**Table of gap between filled and empty levels, distance to the site's neighbours and change in volume per atom for zirconium-doped crystals**

The table lists the gap between filled and empty levels, distance to the site's neighbours and change in volume per atom of 13 zirconium-doped crystals. All values were calculated with PBEsol in VASP 6.6.1.

| crystal | crystal structure | defect | gap between filled and empty levels (eV) | mean distance to neighbours (Å) | change in volume (%) |
|---|---|---|---|---|---|
| HfFe2MoSb2 | R3m | Zr-doped, cell of 24 atoms | 0.37 | 2.8277 | 0.2 |
| Sc3GaInN5 | Cm | Zr-doped, cell of 30 atoms | 0.00 | 2.2165 | 0.6 |
| Na2TaNbO6 | R3 | Zr-doped, cell of 40 atoms | 0.00 | 2.0898 | 1.1 |
| TiO2 | P2_1/c | Zr-doped, cell of 24 atoms | 2.35 | 2.1071 | 3.0 |
| HfTi2O6 | C2 | Zr-doped, cell of 36 atoms | 3.78 | 1.9546 | 0.3 |
| BaTi2PbO6 | I4mm | Zr-doped, cell of 30 atoms | 1.90 | 2.0519 | 2.2 |
| Al2O3 | R-3c | Zr-doped, cell of 40 atoms | 0.00 | 2.1264 | 3.4 |
| GdTaO4 | P2/c | Zr-doped, cell of 24 atoms | 0.00 | 2.1185 | 0.3 |
| BiFeO3 | R3c | Zr-doped, cell of 30 atoms | 0.00 | 2.1331 | -1.0 |
| Cs2NaYF6 | Fm-3m | Zr-doped, cell of 40 atoms | 0.00 | 2.1213 | -0.7 |
| MgHfTiO5 | C2/m | Zr-doped, cell of 48 atoms | 2.97 | 2.0848 | 0.2 |
| BaTiO3 | R3m | Zr-doped, +1% biaxial strain in the (0001) plane, cell of 35 atoms | 2.32 | 2.0537 | 0.7 |
| SnSO | P2_13 | Zr-doped, cell of 24 atoms | 0.53 | 2.0704 | -0.1 |

Crystals with a larger distance to the site's neighbours mostly have a smaller gap between filled and empty levels. Check Zr-doped HfFe2MoSb2 and Zr-doped Na2TaNbO6 for yourself. Zr-doped HfFe2MoSb2 has the larger distance to the site's neighbours (2.8277 Å, against 2.0898 Å for Zr-doped Na2TaNbO6), yet its gap between filled and empty levels (0.37 eV) is larger than that of Zr-doped Na2TaNbO6 (0.00 eV). Another counterexample is Zr-doped TiO2 compared with Zr-doped SnSO. Zr-doped TiO2 has the larger distance to the site's neighbours (2.1071 Å vs. 2.0704 Å). Its gap between filled and empty levels is larger (2.35 eV vs. 0.53 eV). Averaged over the 5 crystals that contain titanium, the gap between filled and empty levels is 2.66 eV. Averaged over the others, it is 0.11 eV.